Minimum direct gap, electron affinity and ionisation energy of selected films with (001) faces

Calculation setup: LDA, code CP2K 2026.2. The table gives minimum direct gap, electron affinity and ionisation energy for 15 films with (001) faces. All calculations use structures relaxed previously with PBEsol.

| crystal | crystal structure | film | minimum direct gap (eV) | electron affinity (eV) | ionisation energy (eV) |
|---|---|---|---|---|---|
| Sc2InN3(001) | Immm | 19.2 Å | 0.41 | 3.680 | 4.09 |
| ScInN2(001) | I4_1/amd | 9.1 Å | 0.76 | 4.015 | 4.19 |
| Rb2CaH4(001) | I4/mmm | 7.3 Å | 2.70 | 1.532 | 4.23 |
| SiGe(001) | C2/m | 20.1 Å, H-capped | 0.97 | 3.539 | 4.30 |
| Mg2ZnO3(001) | I4/mmm | 12.7 Å | 3.14 | 2.602 | 4.66 |
| Ge(001) | P4_32_12 | 8.8 Å, H-capped | 1.51 | 3.391 | 4.78 |
| ZrSO(001) | P2_13 | 11.4 Å | 1.85 | 3.230 | 5.05 |
| Ga2AsP(001) | C2/m | 6.7 Å | 0.60 | 4.517 | 5.07 |
| Sc2SnO5(001) | Cmcm | 15.7 Å | 3.41 | 2.378 | 5.61 |
| PbGeO3(001) | C2/m | 13.4 Å | 1.28 | 4.477 | 5.72 |
| NaScSi2O6(001) | C2/c | 7.7 Å | 1.66 | 4.180 | 5.84 |
| Na3AsS4(001) | I-43m | 17.5 Å | 1.41 | 4.516 | 5.93 |
| Al2Ga2SiO8(001) | C2/m | 7.4 Å | 1.57 | 5.452 | 7.01 |
| BiVO4(001) | I4_1/a | 5.8 Å | 2.60 | 5.022 | 7.58 |
| SiGeO4(001) | P2_1 | 7.0 Å | 2.70 | 5.499 | 8.19 |

Of all entries, SiGeO4(001) has the largest electron affinity, at 5.499 eV. Rb2CaH4(001) has the smallest, at 1.532 eV. There is a positive tendency between ionisation energy and electron affinity. Where the ionisation energy is higher, the electron affinity is mostly larger too. Sc2SnO5(001) and ScInN2(001) do not fit the tendency. The ionisation energy of Sc2SnO5(001) is higher (5.61 eV against 4.19 eV), while its electron affinity is smaller (2.378 eV against 4.015 eV). 4 of the crystals contain silicon. Their mean electron affinity is 4.667 eV, compared with 3.578 eV for the rest.